We calculated the formation energy and density of 9 crystals of space group R-3 with optB88-vdW, using SIESTA 5.4.2, and list them in the table.

| crystal | formation energy (eV/atom) | density (g/cm³) |
|---|---|---|
| ZnSiO3 | −2.38 | 5.06 |
| CdPSe3 | −0.31 | 5.08 |
| CdAsSe3 | −0.20 | 5.44 |
| Sr2LaRuO6 | −2.76 | 5.65 |
| ZnGeO3 | −1.72 | 5.98 |
| La2ScAlO6 | −3.78 | 6.03 |
| Ba2LaRuO6 | −2.79 | 6.35 |
| SiSn3O8 | −1.95 | 6.65 |
| AgBiO3 | −0.69 | 7.97 |

For these crystals, there is no evident connection between the formation energy and the density. Among these crystals, ZnSiO3 has the lowest density, 5.06 g/cm³, and AgBiO3 the highest, 7.97 g/cm³.